Change in volume per atom and distance to the site's neighbours in point defects in crystals that contain iridium

None of the numbers in this table were measured. They are the change in volume per atom and distance to the site's neighbours of 19 point defects in crystals that contain iridium, computed with MACE-MPA-0 in MACE 0.3.16.

```
crystal      crystal structure                      defect  change in volume (%)  mean distance to neighbours (Å)
CuIrGeS4                  Imma  Si-doped, cell of 28 atoms                -1.261                           2.3649
ThIr2              cubic Laves  Lu-doped, cell of 24 atoms                -0.778                           3.2049
TiIrO4                 P-42_1m  Cr-doped, cell of 24 atoms                -0.536                           1.9947
TaIrSi                    Pnma  Pd-doped, cell of 24 atoms                -0.170                           2.4331
Mn3Al3Ir2                P-6m2                    8.33% Zn                -0.065                           2.6810
Ir3RuO8                   C2/m                     12.5% N                -0.061                           1.9602
Al4NiPtIrRu               Pmmm  Zn-doped, cell of 32 atoms                -0.060                           2.8070
SrIr2              cubic Laves                    6.25% Ru                 0.038                           2.7135
Ir3WO8                    Cmmm   N-doped, cell of 24 atoms                 0.072                           1.9455
Al3Ir                 P6_3/mmc                    1.85% Ga                 0.097                           2.7647
Nb3Ir                    Pm-3n                    12.5% Pt                 0.134                           2.9085
FeIr4                     I4/m  Al-doped, cell of 30 atoms                 0.362                           2.7263
LaNiIrAs2               P4/nmm  Cu-doped, cell of 30 atoms                 0.509                           2.5439
Al4CoCu2Ir                P4mm                    6.25% Ge                 0.571                           2.6396
MnIr                    P4/mmm  Ti-doped, cell of 32 atoms                 0.941                           2.7192
Ti3Ir                    Pm-3n                    12.5% Cd                 1.674                           2.8560
LaIrGe                  I4_1md  Pb-doped, cell of 30 atoms                 2.159                           2.7569
NiIrSi2                   Pmm2                    8.33% Sn                 3.442                           2.5127
IrO2                  P4_2/mnm  As-doped, cell of 24 atoms                 5.838                           2.2328
```

- The largest change in volume per atom belongs to As-doped IrO2 (5.838 %), while Si-doped CuIrGeS4 has the smallest (-1.261 %).
- In this table, the distance to the site's neighbours and the change in volume per atom show no clear relation to each other.
- The crystals Cu-doped LaNiIrAs2 and NiIrSi2 with 8.33% Sn have nearly the same distance to the site's neighbours, 2.5439 Å and 2.5127 Å, yet their change in volume per atom differs clearly: 0.509 % against 3.442 %.